Crystals of space group P6_3mc that contain selenium: lattice parameter a, Poisson's ratio and bulk modulus

Calculations with rVV10 in the unnamed code provide the lattice parameter a, Poisson's ratio and bulk modulus of the 6 crystals of space group P6_3mc that contain selenium gathered in the table below.

| crystal | a (Å) | Poisson's ratio | bulk modulus (GPa) |
|---|---|---|---|
| NiSe2 | 3.604 | 0.364 | 55.5 |
| ZrTeSe | 3.851 | 0.320 | 33.5 |
| In2SeS | 4.027 | 0.296 | 29.2 |
| GaInSe2 | 3.974 | 0.284 | 29.0 |
| MoTeSe | 3.477 | 0.236 | 45.6 |
| WTeSe | 3.472 | 0.221 | 46.6 |

The lattice parameters a range from 3.472 Å for WTeSe up to 4.027 Å for In2SeS. A tendency can be seen between the two properties, in that a higher bulk modulus usually comes with a smaller lattice parameter a.

The tendency does not hold everywhere. Compared with MoTeSe, NiSe2 has the higher bulk modulus (55.5 GPa against 45.6 GPa) but a lattice parameter a that is larger, 3.604 Å against 3.477 Å. Averaged over the 3 crystals that contain tellurium, the lattice parameter a comes to 3.600 Å, compared with 3.868 Å for the remainder.